# Computed change in volume per atom, distance to the site's neighbours and density of states near the Fermi level for a set of point defects in crystals that contain molybdenum

Each row gives the change in volume per atom, distance to the site's neighbours and density of states near the Fermi level of one of 16 point defects in crystals that contain molybdenum, as calculated with r2SCAN in GPAW.

| crystal | crystal structure | defect | change in volume (%) | mean distance to neighbours (Å) | DOS within 0.4 eV of the Fermi level (states/eV per atom) |
|---|---|---|---|---|---|
| TaMo5 | Cmmm | 20% Pb | 7.1 | 2.86 | 0.794 |
| Mo | bcc | 6.25% Pb | 2.7 | 2.83 | 0.608 |
| NbMo | CsCl type | 25% Hf | 1.8 | 2.81 | 0.974 |
| NbMo2 | P-3m1 | 25% Ta | 0.1 | 2.78 | 0.549 |
| NbCo4Mo | F-43m | Ta-doped, cell of 24 atoms | 0.0 | 2.78 | 1.594 |
| W3Mo5 | Pmmm | 16.7% Nb | 0.5 | 2.75 | 0.482 |
| W3MoSi8 | P2/m | 12.5% As | 2.1 | 2.66 | 0.198 |
| ZrMoN2 | P-6m2 | 25% Hf | -0.3 | 2.30 | 0.459 |
| MoN | P6_3/mmc | 25% O | 1.5 | 2.29 | 0.557 |
| NbMoC2 | P-3m1 | 25% Ta | 0.0 | 2.26 | 0.596 |
| MoSiC2 | P6_3mc | 25% P | 12.1 | 2.20 | 0.525 |
| WMo6C7 | P-6m2 | 16.7% V | -1.3 | 2.15 | 0.304 |
| TiMoN2 | P-6 | 16.7% Nb | 0.7 | 2.15 | 0.160 |
| TiMo3CN3 | P3m1 | 16.7% W | 0.3 | 2.12 | 0.478 |
| Nb2AlMo2C3 | P6_3/mmc | 25% W | 0.0 | 2.08 | 0.441 |
| MoB2 | P6/mmm | Al-doped, cell of 24 atoms | 5.3 | 2.01 | 0.463 |

The largest distance to the site's neighbours in the table belongs to TaMo5 with 20% Pb (2.86 Å), the smallest to Al-doped MoB2 (2.01 Å). The tendency is clear but not strict: a larger distance to the site's neighbours usually means a higher density of states near the Fermi level. W3MoSi8 with 12.5% As and TiMo3CN3 with 16.7% W do not fit. The distance to the site's neighbours is larger for W3MoSi8 with 12.5% As (2.66 Å against 2.12 Å), while the density of states near the Fermi level of W3MoSi8 with 12.5% As is lower (0.198 states/eV per atom against 0.478 states/eV per atom). One more exception: for W3Mo5 with 16.7% Nb the distance to the site's neighbours is larger than for NbMoC2 with 25% Ta, 2.75 Å compared with 2.26 Å, but the density of states near the Fermi level is lower, 0.482 states/eV per atom compared with 0.596 states/eV per atom.